The volume per atom and density of some crystals of space group I4/mmm

This table covers 11 crystals of space group I4/mmm. For each one it gives the volume per atom and density. We calculated these with r2SCAN, using the unnamed plane-wave code.

| crystal | volume per atom (Å³) | density (g/cm³) |
|---|---|---|
| CoPt2 | 14.023 | 17.73 |
| LuAu2 | 19.798 | 15.90 |
| Hf2Zn | 19.510 | 11.98 |
| Nb7W | 17.694 | 9.79 |
| Nb8Cr | 17.305 | 8.48 |
| V3Ni2 | 11.924 | 7.53 |
| MgZn4O5 | 9.640 | 6.30 |
| CoNi3Si8 | 12.759 | 4.99 |
| CsAuCl3 | 30.570 | 4.74 |
| VSi3 | 12.649 | 4.44 |
| K2Na2I2O | 30.890 | 3.03 |

Looking at the density and the volume per atom together, we find no clear relation between them. I used a simple rule for density. It is the mean atomic mass over the volume per atom. With u and Å³, a factor of 1.6605 converts it to g/cm³. The volume per atom is largest for K2Na2I2O, at 30.890 Å³. It is smallest for MgZn4O5, at 9.640 Å³.